### Computed formation energy and mean nearest-neighbour distance of crystals of space group Ama2

Calculated formation energy and mean nearest-neighbour distance for 10 crystals of space group Ama2 are given in the table. The calculations used MACE-MPA-0 as implemented in MACE. Unlike the other columns, the mean atomic mass is taken from the formula rather than from any calculation.

| crystal | formation energy (eV/atom) | mean nearest-neighbour distance (Å) | mean atomic mass (u) |
|---|---|---|---|
| La2YNbO7 | −3.455 | 2.1428 | 51.97 |
| SrTaNO2 | −2.533 | 2.1367 | 62.91 |
| CdCu2SiS4 | −0.377 | 2.2205 | 49.48 |
| Ag2GePbS4 | −0.316 | 2.3991 | 77.98 |
| GaInAg2Te4 | −0.276 | 2.7305 | 113.84 |
| TaNbC2 | −0.228 | 2.2747 | 74.47 |
| MgGeSbAs | −0.119 | 2.5594 | 73.40 |
| ZnCdSn2Sb4 | −0.024 | 2.7193 | 112.78 |
| W3Mo | 0.135 | 2.5953 | 161.87 |
| VRe2Sn | 0.246 | 2.5314 | 135.52 |

As a rule, though not without exceptions, a larger mean nearest-neighbour distance goes together with a higher mean atomic mass in this table. An exception is CdCu2SiS4: its mean nearest-neighbour distance (2.2205 Å) is larger than that of SrTaNO2 (2.1367 Å), yet its mean atomic mass (49.48 u) is lower than that of SrTaNO2 (62.91 u). A comparison of GaInAg2Te4 with W3Mo also runs against the trend. With 2.7305 Å against 2.5953 Å, GaInAg2Te4 has the larger mean nearest-neighbour distance, but its mean atomic mass of 113.84 u is lower than that of W3Mo, which is 161.87 u. The largest mean nearest-neighbour distance in the table belongs to GaInAg2Te4 (2.7305 Å), and the smallest to SrTaNO2 (2.1367 Å).

Some of the crystals considered exist only on paper, and calculations of this type do not indicate which of them can be made.